For 10 films with (110) faces that contain sulfur, the electron affinity, ionisation energy and minimum direct gap were determined by calculation. The method was HSE06@PBE and the code was GPAW 26.7.0. The geometries used here were obtained from earlier relaxations with PBE.

| crystal | crystal structure | film | electron affinity (eV) | ionisation energy (eV) | minimum direct gap (eV) |
|---|---|---|---|---|---|
| SnS2(110) | I-42d | 8.7 Å | 4.7 | 7.356 | 2.6 |
| Cd5Te3S2(110) | – | 12 Å, S at the surface | 4.4 | 5.847 | 1.4 |
| CdS(110) | zinc blende | 8.4 Å | 4.2 | 6.683 | 2.5 |
| AgGaS2(110) | I-42d | 8.2 Å | 4.1 | 6.805 | 2.7 |
| Cd7Te2S5(110) | – | 15 Å, Te at the surface | 4.1 | 5.454 | 1.3 |
| Si5Se2S8(110) | – | 10 Å, Se at the surface | 3.9 | 7.017 | 3.2 |
| Si5Te2S8(110) | – | 10 Å, Te at the surface | 3.8 | 6.346 | 2.5 |
| AgPS3(110) | C2/m | 5.7 Å | 3.7 | 6.498 | 2.8 |
| Si4SO7(110) | – | 12 Å, S at the surface | 3.6 | 7.963 | 4.4 |
| Y2Si2SO6(110) | – | 11 Å, S at the surface | 2.1 | 7.490 | 5.7 |

Across the table, the minimum direct gap spans from 1.3 eV in Cd7Te2S5(110) up to 5.7 eV in Y2Si2SO6(110). In broad terms, the minimum direct gap tends to be larger where the ionisation energy is higher.

One exception is SnS2(110) relative to AgPS3(110). The ionisation energy is 7.356 eV for SnS2(110) and 6.498 eV for AgPS3(110), but the minimum direct gap of SnS2(110), 2.6 eV, is smaller than the 2.8 eV of AgPS3(110). The mean minimum direct gap is 4.0 eV for the 4 crystals that contain silicon and 2.2 eV for all others.